Below are 6 point defects in crystals that contain nitrogen with their defect formation energy, maximum shift of a host atom and maximum atomic spin moment, all computed at the PBEsol level using the unnamed code.

```
crystal  crystal structure                                                                     defect  defect formation energy (eV)  max. shift of a host atom (Å)  max. spin moment of an atom (μB)
InN              rock salt                                          Co interstitial, cell of 33 atoms                          3.81                           0.34                             0.793
AlGa2N3               Imm2                                               Ga vacancy, cell of 29 atoms                          7.61                           0.19                             0.445
CrMo3N4              P-3m1                                           O interstitial, cell of 33 atoms                          1.59                           0.45                             1.020
GaAlN2                  Cm  H interstitial, −1% biaxial strain in the (11-20) plane, cell of 33 atoms                          3.16                           0.52                             0.083
GaInN2                P3m1                                 In vacancy (site 1 of 3), cell of 35 atoms                          6.24                           0.19                             0.513
ScAlN2              P4/mmm                                               Al vacancy, cell of 31 atoms                          6.45                           0.23                             0.075
```

Broadly, a larger maximum shift of a host atom goes with a lower defect formation energy in this set. The H interstitial in GaAlN2 runs against this trend: its maximum shift of a host atom is larger than that of the O interstitial in CrMo3N4 (0.52 Å against 0.45 Å), yet its defect formation energy, at 3.16 eV, is higher than the 1.59 eV of the O interstitial in CrMo3N4. The highest defect formation energy in the table belongs to the Ga vacancy in AlGa2N3 (7.61 eV), the lowest to the O interstitial in CrMo3N4 (1.59 eV). Each defect is neutral, with its energy given for atoms exchanged with the pure elements.